### Table of lattice parameter a and band gap for crystals of space group P-43m that contain arsenic

For 11 crystals of space group P-43m that contain arsenic, the lattice parameter a and band gap were calculated with PBEsol+D3 in SIESTA 5.4.2 and are given in the table. The mean atomic mass is fixed by the formula of each crystal.

```
crystal   mean atomic mass (u)   a (Å)  band gap (eV)
Al3InAs4                 61.93  5.7757          1.477
Al4As3P                  45.46  5.6299          1.250
Ga4AsP3                  55.84  5.4936          1.240
Al4AsP3                  34.47  5.5225          1.112
Ga3AlAs4                 66.98  5.6651          0.922
Ga4As3P                  66.83  5.6049          0.888
Ga3BAs4                  64.96  5.4397          0.792
Al3BAs4                  48.93  5.4655          0.669
AlIn3As4                 83.89  5.9776          0.339
Ga3InAs4                 77.96  5.7655          0.242
In4As3P                  89.38  6.0369          0.000
```

The lattice parameter a and the mean atomic mass tend to rise together across the table. Al4As3P has a larger lattice parameter a than Ga3BAs4, 5.6299 Å against 5.4397 Å. Its mean atomic mass is nevertheless lower, 45.46 u against 64.96 u. The values of lattice parameter a span from 6.0369 Å for In4As3P down to 5.4397 Å for Ga3BAs4. Crystals that contain indium, 4 in number, have a mean lattice parameter a of 5.8889 Å, while the rest average 5.5459 Å.